### Summary of mean nearest-neighbour distance, lattice parameter c and density for crystals of the NiAs type

The table below gives the calculated mean nearest-neighbour distance, lattice parameter c and density of 16 crystals of the NiAs type, obtained with PET-MAD-S 1.6 in UPET. Note on the columns: the mean atomic mass is taken from the formula, not calculated.

```
crystal  mean nearest-neighbour distance (Å)  mean atomic mass (u)  c (Å)  density (g/cm³)
ZnAu                                  2.6460                 131.2   5.56           11.896
NaBr                                  3.0105                  51.4   7.47            3.157
RhTe                                  2.7307                 115.3   5.71            9.522
MgBi                                  3.0394                 116.6   6.29            7.006
TiAs                                  2.6059                  61.4   5.97            5.761
ZrSi                                  2.7485                  59.7   7.06            4.863
CdRh                                  2.6228                 107.7   4.94            9.032
PdGe                                  2.5777                  89.5   5.48            8.761
RhBi                                  2.7861                 155.9   5.68           12.219
GaGe                                  2.6972                  71.2   5.88            6.051
AlCu                                  2.5705                  45.3   8.07            5.653
ScTe                                  2.9535                  86.3   6.85            5.561
MgAu                                  2.7549                 110.6   5.48            8.895
GaS                                   2.6160                  50.9   6.43            4.751
GeSn                                  2.9071                  95.7   6.89            6.473
CrP                                   2.3116                  41.5   5.98            5.707
```

The density generally runs against the lattice parameter c: where one is larger, the other is usually lower. Not every pair fits. RhTe has a lattice parameter c of 5.71 Å and PdGe one of 5.48 Å, yet the density of RhTe (9.522 g/cm³) is higher than that of PdGe (8.761 g/cm³).

The largest lattice parameter c belongs to AlCu (8.07 Å), the smallest lattice parameter c to CdRh (4.94 Å). The mean lattice parameter c is 5.44 Å for the 3 crystals that contain rhodium and 6.42 Å for the others.